## Calculated mean nearest-neighbour distance, band gap and energy above the bulk of sheets that contain tellurium

The mean nearest-neighbour distance, band gap and energy above the bulk below were calculated for 8 sheets that contain tellurium with r2SCAN+D3(BJ), using the unnamed plane-wave code.

```
crystal              form  mean nearest-neighbour distance (Å)  band gap (eV)  energy above the bulk (J/m²)
In4TeSeS2    single layer                                2.583           1.83                         0.231
Zr3TiTe8         2 layers                                2.844           0.00                         0.348
Bi3SbTe3Se3  single layer                                2.905           1.11                         0.310
SiTe2        single layer                                2.514           1.71                         0.259
As2Te2S          2 layers                                2.752           0.97                         0.360
Sn3TeSe8         2 layers                                2.723           0.32                         0.301
Bi3SbTe6     single layer                                3.050           1.16                         0.307
Zr2TiTe6     single layer                                2.837           0.00                         0.389
```

The energy above the bulk is mostly lower where the band gap is larger. Against this tendency, the band gap of Bi3SbTe3Se3 exceeds that of Sn3TeSe8 (1.11 eV against 0.32 eV), while its energy above the bulk is higher: 0.310 J/m² against 0.301 J/m².